Computed mean nearest-neighbour distance, maximum atomic spin moment and surface energy across films with (11-20) faces

All values below come from PBE calculations in VASP 6.6.1 and give the mean nearest-neighbour distance, maximum atomic spin moment and surface energy of 9 films with (11-20) faces.

| crystal | crystal structure | film | mean nearest-neighbour distance (Å) | max. spin moment of an atom (μB) | surface energy (J/m²) |
|---|---|---|---|---|---|
| FeCo(11-20) | R-3m | 6.4 Å | 2.4270 | 2.924 | 2.35 |
| Co2Rh(11-20) | CdI2 type | 5.2 Å | 2.4198 | 1.950 | 2.20 |
| Ni(11-20) | hcp | 6.2 Å | 2.3947 | 0.737 | 2.19 |
| FeNi(11-20) | WC type | 8.8 Å | 2.4541 | 2.982 | 2.18 |
| MgFeB4(11-20) | P6/mmm | 4.5 Å | 1.9090 | 0.491 | 2.09 |
| NiPd(11-20) | R-3m | 5.4 Å | 2.4944 | 0.937 | 1.70 |
| Mn2BiSb(11-20) | P-6m2 | 6.3 Å | 2.7607 | 3.711 | 0.84 |
| NaCrSe2(11-20) | R-3m | 3.8 Å | 2.5447 | 2.989 | 0.41 |
| MnCdSe2(11-20) | R3m | 8.6 Å | 2.5343 | 4.323 | 0.31 |

Across the table, maximum atomic spin moments and mean nearest-neighbour distances mostly rise together. Not every pair follows the rule. The maximum atomic spin moment of FeCo(11-20) is larger than that of NiPd(11-20), 2.924 μB against 0.937 μB, yet its mean nearest-neighbour distance, 2.4270 Å, is smaller than that of NiPd(11-20), 2.4944 Å.